Surface energy and mean nearest-neighbour distance of films with (100) faces

The surface energy and mean nearest-neighbour distance given here for 10 films with (100) faces are results of PBEsol calculations carried out with the unnamed plane-wave code.

| crystal | crystal structure | film | surface energy (J/m²) | mean nearest-neighbour distance (Å) |
|---|---|---|---|---|
| MgGa2SiN4(100) | I-42m | 6.8 Å | 3.3 | 1.815 |
| Co6Ru(100) | C2/m | 3.9 Å | 3.2 | 2.360 |
| Al3Ru4Mo(100) | I4/mmm | 6.4 Å | 2.7 | 2.552 |
| NbAl3(100) | I4/mmm | 3.8 Å | 2.2 | 2.637 |
| CeCo2Si2(100) | I4/mmm | 7.8 Å | 2.0 | 2.349 |
| NiRhAs(100) | P4/nmm | 3.6 Å | 1.7 | 2.387 |
| ZrPtGe2(100) | Pmn2_1 | 8.1 Å | 1.4 | 2.591 |
| LaSi2(100) | I4_1/amd | 8.5 Å | 1.2 | 2.583 |
| NbGaO4(100) | I-4m2 | 3.8 Å | 0.6 | 1.881 |
| CuAsS(100) | Pnma | 22.5 Å | 0.5 | 2.249 |

A mean nearest-neighbour distance of 2.637 Å is calculated for NbAl3(100), the largest value in the table. The smallest, 1.815 Å, belongs to MgGa2SiN4(100). The surface energy and the mean nearest-neighbour distance do not appear to be related in any clear way here.